The table below lists the electron affinity, ionisation energy and band gap of 14 films with (010) faces. All values were calculated with RPBE in GPAW 26.7.0. For the geometry, structures that had previously been relaxed with PBEsol were used.

```
crystal          crystal structure             film  electron affinity (eV)  ionisation energy (eV)  band gap (eV)
AlGa2Sb3(010)                 Imm2           19.5 Å                    3.73                    4.34            0.6
AlIn2P3(010)                  Imm2            6.1 Å                    4.46                    5.15            0.7
Ga4Sb2AsP(010)                  Cm            8.3 Å                    3.69                    4.61            0.9
Ta2O5(010)                    Pmmn           19.5 Å                    4.68                    5.46            0.8
Si3Sn(010)                    Fmm2  9.6 Å, H-capped                    3.50                    4.41            0.9
GeSnO4(010)                   Cmmm            6.6 Å                    6.10                    7.53            1.4
Al5As2P3(010)                 Imm2            9.8 Å                    4.55                    5.54            1.0
GaInN2(010)                     Cm            5.0 Å                    4.48                    5.17            0.7
AlInAsP(010)                    Cc            8.2 Å                    3.75                    5.16            1.4
BaCSNCl(010)                P2_1/m            4.6 Å                    2.05                    6.32            4.3
GaIn2As2P(010)                  Cm            4.2 Å                    3.42                    5.13            1.7
HfTiO4(010)               P2_12_12            5.1 Å                    3.64                    6.60            3.0
AlInCu2O4(010)                C2/m            4.6 Å                    3.93                    4.37            0.4
AlGa3As2P2(010)                 Cm            3.9 Å                    3.41                    5.29            1.9
```

Crystals with a larger band gap tended to have a higher ionisation energy as well. The trend was broken by GaIn2As2P(010) and Ta2O5(010): although the band gap of GaIn2As2P(010) (1.7 eV) was larger than that of Ta2O5(010) (0.8 eV), its ionisation energy (5.13 eV) was lower than that of Ta2O5(010) (5.46 eV).